**Calculated elastic constant C12, band gap and elastic constant C13 of crystals of space group R3m**

The values in the table are not measured but calculated: elastic constant C12, band gap and elastic constant C13 for 10 crystals of space group R3m, obtained with rev-vdW-DF2 in CP2K.

```json
[
  {"crystal": "Al2TeSe", "C12 (GPa)": 21, "band gap (eV)": 1.022, "C13 (GPa)": 11},
  {"crystal": "ZnSnS2", "C12 (GPa)": 34, "band gap (eV)": 0.954, "C13 (GPa)": 9},
  {"crystal": "GeSe", "C12 (GPa)": 25, "band gap (eV)": 0.543, "C13 (GPa)": 25},
  {"crystal": "GeBiSbTe4", "C12 (GPa)": 17, "band gap (eV)": 0.408, "C13 (GPa)": 23},
  {"crystal": "GeSnTeSe", "C12 (GPa)": 21, "band gap (eV)": 0.403, "C13 (GPa)": 23},
  {"crystal": "Ge4Se3S", "C12 (GPa)": 26, "band gap (eV)": 0.348, "C13 (GPa)": 27},
  {"crystal": "SnBiSbTe4", "C12 (GPa)": 17, "band gap (eV)": 0.266, "C13 (GPa)": 23},
  {"crystal": "Hg2TeSe", "C12 (GPa)": 32, "band gap (eV)": 0.000, "C13 (GPa)": 28},
  {"crystal": "Ge3C", "C12 (GPa)": 55, "band gap (eV)": 0.000, "C13 (GPa)": 36},
  {"crystal": "AlGaSbAs", "C12 (GPa)": 32, "band gap (eV)": 0.000, "C13 (GPa)": 26}
]
```

If we order the crystals by band gap, the elastic constant C13 mostly falls along the list. A case that runs against it is GeSe, whose band gap of 0.543 eV exceeds the 0.403 eV of GeSnTeSe, while its elastic constant C13 of 25 GPa is higher than the value for GeSnTeSe, 23 GPa.